The table below lists the maximum atomic spin moment and Fermi velocity of 14 crystals that contain titanium, all calculated with PBE in GPAW. The crystal structures were relaxed beforehand with PBEsol, a different method from the one used for these values.

| crystal | structure | max. spin moment of an atom (μB) | mean Fermi velocity (×10⁵ m/s) |
|---|---|---|---|
| TiCrN2 | P4/mmm | 2.24 | 5.419 |
| TiCrCN | R3m | 1.72 | 2.567 |
| TiCrCN | P4/mmm | 1.50 | 2.930 |
| TiNbCo2 | P4/mmm | 1.12 | 2.810 |
| TiHClO | Pmm2 | 0.72 | 2.362 |
| KTiPCl | R3m | 0.67 | 0.999 |
| TiCo2Ag | P4/mmm | 0.64 | 2.376 |
| TiVFe2 | P4/mmm | 0.55 | 2.529 |
| TiAlCo2 | P4/mmm | 0.47 | 2.975 |
| TiCu | CsCl type | 0.43 | 2.802 |
| Ti2AlAg | I4/mmm | 0.36 | 3.320 |
| TiCu2Au | P4/mmm | 0.32 | 2.660 |
| TiGa2 | P6/mmm | 0.23 | 2.697 |
| TiAu2 | I4/mmm | 0.22 | 2.193 |

We looked for a trend between the Fermi velocity and the maximum atomic spin moment here and found none worth stating. With nearly equal Fermi velocity (2.567 ×10⁵ m/s and 2.529 ×10⁵ m/s), TiCrCN (R3m) and TiVFe2 still end up with quite different values of the maximum atomic spin moment, 1.72 μB and 0.55 μB.

The largest maximum atomic spin moment belongs to TiCrN2 (2.24 μB), the smallest maximum atomic spin moment to TiAu2 (0.22 μB). The mean maximum atomic spin moment is 1.82 μB among the 3 crystals that contain chromium and 0.52 μB among the rest.